Minimum optical phonon frequency and volume per atom of crystals of space group P-3m1

The table below lists the minimum optical phonon frequency and volume per atom of 8 crystals of space group P-3m1, all calculated with PBE+D3(BJ) in VASP.

```
crystal    min. optical phonon at Γ (cm⁻¹)  volume per atom (Å³)
CaH2O2                               249.8                 10.61
ZnAl2SnO6                             53.5                 11.32
CaMg2N2                              190.8                 12.90
Mg2PbN2                               66.9                 14.38
ZrRe2O8                               43.0                 16.72
PtPbS4                                31.7                 20.13
ZrHf2S6                               22.6                 21.61
ZrSn2S6                               22.4                 22.25
```

Broadly speaking, the crystals with a higher minimum optical phonon frequency are those with a smaller volume per atom, though the link is a tendency rather than a rule. One exception is CaMg2N2 compared with ZnAl2SnO6. Its minimum optical phonon frequency of 190.8 cm⁻¹ exceeds the 53.5 cm⁻¹ of ZnAl2SnO6, while its volume per atom of 12.90 Å³ is larger than the 11.32 Å³ of ZnAl2SnO6.